# Values of density, Poisson's ratio and elastic constant C44 across crystals of the CsCl type

The table below lists the density, Poisson's ratio and elastic constant C44 of 15 crystals of the CsCl type, all calculated with r2SCAN in VASP.

| crystal | density (g/cm³) | Poisson's ratio | C44 (GPa) |
|---|---|---|---|
| LuAu | 14.28 | 0.31 | 50 |
| AlIr | 13.56 | 0.31 | 143 |
| TiOs | 13.49 | 0.27 | 126 |
| AgPb | 11.04 | 0.45 | 11 |
| ThAs | 10.47 | 0.34 | 29 |
| ZrRu | 9.21 | 0.30 | 70 |
| CaHg | 7.51 | 0.26 | 31 |
| TlI | 7.20 | 0.31 | 7 |
| CsAu | 6.98 | 0.26 | 10 |
| LaCd | 6.89 | 0.32 | 32 |
| ScAg | 6.34 | 0.32 | 48 |
| MgAg | 6.11 | 0.30 | 55 |
| ScCd | 5.96 | 0.28 | 63 |
| ScNi | 5.50 | 0.32 | 50 |
| YAl | 4.12 | 0.25 | 71 |

The density ranges from 4.12 g/cm³ for YAl up to 14.28 g/cm³ for LuAu. Do not look for a trend between the Poisson's ratio and the density here, because the table does not show one. For the 3 entries that contain scandium, the mean density comes to 5.93 g/cm³. For all other entries it is 9.24 g/cm³.